For 12 point defects in crystals that contain oxygen, the table gives the maximum shift of a host atom and gap between filled and empty levels. These values come from calculations with PBE, carried out in VASP.

```
crystal	crystal structure	defect	max. shift of a host atom (Å)	gap between filled and empty levels (eV)
Mg4SiGeO8	Ima2	Mg vacancy (site 3 of 4), cell of 27 atoms	0.2	0.00
SnO	–	Sn vacancy, sheet, cell of 35 atoms	0.3	0.00
Sc2GaInO6	R3	Sc interstitial, cell of 41 atoms	0.6	0.00
BaHf2PbO6	Pmm2	Ba interstitial, cell of 31 atoms	3.2	0.28
PbTiO3	P4mm	Pb interstitial, cell of 31 atoms	1.2	0.42
Zn2CdO3	P3m1	O vacancy (next to 1 Cd and 3 Zn), cell of 23 atoms	0.4	1.01
LiYO2	P2_1/c	O vacancy (4-fold site), cell of 31 atoms	0.1	1.35
AlGaIn2O6	P-6m2	O vacancy (next to 3 Ga), cell of 29 atoms	0.1	1.49
ScAlO3	C2/m	O vacancy (4-fold site), cell of 29 atoms	0.1	1.69
K6Si2O7	P2_1/c	O vacancy (site 4 of 4), cell of 29 atoms	0.1	2.13
MgO	R-3m	O vacancy, −2.4% biaxial strain in the (111) plane, cell of 31 atoms	0.0	3.27
Sc2AlGaO6	R3	Al-on-Sc antisite (site 1 of 2), cell of 40 atoms	0.2	4.22
```

Of all the crystals listed, the Ba interstitial in BaHf2PbO6 has the largest maximum shift of a host atom (3.2 Å) and the O vacancy in MgO the smallest (0.0 Å). If we compare the gap between filled and empty levels with the maximum shift of a host atom, the one generally rises as the other falls, though not in every case. One exception is the Pb interstitial in PbTiO3 compared with the Mg vacancy in Mg4SiGeO8. Although the gap between filled and empty levels of the Pb interstitial in PbTiO3 is larger, at 0.42 eV against 0.00 eV, its maximum shift of a host atom of 1.2 Å is larger than the 0.2 Å of the Mg vacancy in Mg4SiGeO8.